Lattice parameter a, formation energy and minimum optical phonon frequency in a set of crystals of space group R3m

This table covers lattice parameter a, formation energy and minimum optical phonon frequency for 10 crystals of space group R3m. The numbers come from calculations. They were run in ABINIT with PBEsol.

```
crystal  a (Å)  formation energy (eV/atom)  min. optical phonon at Γ (cm⁻¹)
TiSiC2   3.169                     −0.0771                           159.87
AlBAsN   3.246                     −0.6200                           151.83
ZrSiC2   3.284                      0.0312                           130.69
GaBP2    3.513                     −0.1623                           122.98
Zn2BeS3  3.664                     −0.8847                            65.66
Al4AsP3  3.906                     −0.5358                            64.86
GeSnSeS  3.982                     −0.3477                            63.96
InBSbP   3.901                      0.1239                            63.45
MgZnSe2  4.082                     −0.9226                            49.22
SnPbSeS  4.189                     −0.4959                            43.78
```

Among these crystals, TiSiC2 has the highest minimum optical phonon frequency. SnPbSeS has the lowest one. The minimum optical phonon frequency and the lattice parameter a tend to move in opposite directions. A higher minimum optical phonon frequency usually comes with a smaller lattice parameter a. Not every pair fits. Al4AsP3 has the higher minimum optical phonon frequency, 64.86 cm⁻¹ compared with 63.45 cm⁻¹ for InBSbP. Its lattice parameter a, 3.906 Å, is larger than the 3.901 Å of InBSbP. Group the crystals by whether they contain selenium. The 3 that do average 52.32 cm⁻¹ in minimum optical phonon frequency. The others average 108.48 cm⁻¹.